Below you will find 7 crystals of space group C222_1. Their formation energy and band gap were computed with r2SCAN in VASP 6.6.1. The mean atomic mass column is not computed by the method. It is fixed by the formula of each crystal.

| crystal | formation energy (eV/atom) | band gap (eV) | mean atomic mass (u) |
|---|---|---|---|
| AlIn2B2Sb5 | 0.187 | 0.00 | 89 |
| In3As2P | −0.383 | 0.39 | 88 |
| Ti2SiGe3 | −0.418 | 0.00 | 57 |
| BaSrSi4 | −0.425 | 0.00 | 56 |
| Si4GeSn | 0.087 | 0.61 | 51 |
| Na2HgSiO4 | −1.989 | 2.02 | 42 |
| Sc3TaO7 | −3.592 | 3.91 | 39 |

If you compare pairs of crystals, the one with the larger band gap mostly has the lower mean atomic mass. The tendency does not hold for In3As2P and BaSrSi4. The band gap of In3As2P is 0.39 eV and that of BaSrSi4 is 0.00 eV, but the mean atomic mass of In3As2P (88 u) is higher than that of BaSrSi4 (56 u).